**Table of computed band gaps for crystals that contain palladium**

For 9 crystals that contain palladium, the band gaps given here were obtained from calculations with HSE06@PBE, performed in GPAW 26.7.0. The atomic positions and cell shapes were taken from earlier relaxations carried out with rev-vdW-DF2. Of the quantities listed, the mean atomic mass alone is taken from the formula and not from the calculations.

<table>
<tr><th>crystal</th><th>structure</th><th>band gap (eV)</th><th>mean atomic mass (u)</th></tr>
<tr><td>PdSe2O5</td><td>C2/c</td><td>2.6</td><td>43</td></tr>
<tr><td>PdSeO3</td><td>P2_1/m</td><td>2.5</td><td>47</td></tr>
<tr><td>PdCl2</td><td>C2/c</td><td>2.2</td><td>59</td></tr>
<tr><td>PdBrCl</td><td>P2/c</td><td>1.8</td><td>74</td></tr>
<tr><td>PdPtSe2S2</td><td>Pc</td><td>0.8</td><td>87</td></tr>
<tr><td>PdPtSe2S2</td><td>P-1</td><td>1.0</td><td>87</td></tr>
<tr><td>PdBr2</td><td>C2/c</td><td>1.7</td><td>89</td></tr>
<tr><td>PdPtSe3S</td><td>P2_1</td><td>1.0</td><td>95</td></tr>
<tr><td>PdPtSe4</td><td>P2_1/c</td><td>0.7</td><td>103</td></tr>
</table>

The largest band gap in the table belongs to PdSe2O5, with 2.6 eV. The smallest band gap is that of PdPtSe4, with 0.7 eV. As a rule, though with some deviations, the crystals whose band gap is larger are those whose mean atomic mass is lower. A counterexample is provided by PdBr2 and PdPtSe2S2 (Pc). With a band gap of 1.7 eV, PdBr2 exceeds the 0.8 eV of PdPtSe2S2 (Pc) in this respect, yet its mean atomic mass is higher: 89 u, as opposed to 87 u for PdPtSe2S2 (Pc). The 4 crystals that contain platinum have a mean band gap of 0.9 eV, while the remaining crystals have a mean of 2.2 eV.